## Crystals of space group C2/m: mean nearest-neighbour distance and density of states near the Fermi level

Here we look at 9 crystals of space group C2/m. Their mean nearest-neighbour distance and density of states near the Fermi level were calculated in VASP with r2SCAN, and the table below shows the results. The mean atomic mass in the table is not a result of the calculations, since it follows directly from the chemical formula.

| crystal | mean nearest-neighbour distance (Å) | DOS within 0.2 eV of the Fermi level (states/eV per atom) | mean atomic mass (u) |
|---|---|---|---|
| Si3C2 | 1.80 | 0.116 | 21.66 |
| HfTiC2 | 2.22 | 0.126 | 62.59 |
| Nb2W5 | 2.75 | 0.405 | 157.86 |
| InAgSn2 | 3.02 | 0.413 | 115.03 |
| ZrTaCo4Si4 | 2.32 | 0.427 | 62.02 |
| Hg4Te2SeS | 2.87 | 0.536 | 146.07 |
| Ni3Se4 | 2.41 | 0.554 | 70.28 |
| Al3Cu3Ru4 | 2.51 | 0.719 | 67.59 |
| Ni2Cu3 | 2.48 | 0.724 | 61.60 |

As for the mean nearest-neighbour distance, the two ends of the range are marked by InAgSn2 with 3.02 Å and by Si3C2 with 1.80 Å. If you plot the mean nearest-neighbour distance against the mean atomic mass, most points follow a rising trend, so a higher mean atomic mass usually means a larger mean nearest-neighbour distance. Contrary to this tendency, HfTiC2 has a higher mean atomic mass than Ni2Cu3 (62.59 u against 61.60 u), while its mean nearest-neighbour distance is smaller (2.22 Å against 2.48 Å).